### Table of maximum zone-centre phonon frequency without LO shift, effective electron mass and bulk modulus for crystals that contain sulfur

For each of 9 crystals that contain sulfur, the maximum zone-centre phonon frequency without LO shift, effective electron mass and bulk modulus were calculated with r2SCAN+rVV10 using the unnamed plane-wave code and are given in the table below.

\begin{tabular}{lrrrr}
\hline
crystal & structure & max. phonon at Γ, no LO shift (cm⁻¹) & electron mass (mₑ) & bulk modulus (GPa) \\
\hline
GeS & Pnma & 337.8 & 0.3 & 29.9 \\
SiSnS4 & P-4m2 & 587.5 & 0.3 & 32.5 \\
GaInS2 & P6\_3mc & 329.8 & 0.2 & 33.2 \\
PbSbS2Br & C2/m & 297.4 & 0.4 & 33.4 \\
Sb2Te2S & R3m & 217.7 & 0.1 & 35.6 \\
SiGeS4 & P-4m2 & 625.4 & 0.4 & 35.8 \\
ZrPdS4 & P2/m & 338.0 & 0.4 & 38.0 \\
PtSnS4 & P-3m1 & 363.3 & 0.4 & 42.8 \\
MoTeS & R3m & 414.8 & 0.6 & 51.0 \\
\hline
\end{tabular}

The effective electron mass and the bulk modulus tend to rise together. Where the effective electron mass is larger, the bulk modulus is mostly higher. Compare GeS and Sb2Te2S. The effective electron mass is 0.3 mₑ for GeS and 0.1 mₑ for Sb2Te2S, and the bulk modulus is 29.9 GPa for GeS and 35.6 GPa for Sb2Te2S. The crystal with the larger effective electron mass thus has the lower bulk modulus, against the tendency. The bulk modulus is highest for MoTeS, at 51.0 GPa, and lowest for GeS, at 29.9 GPa.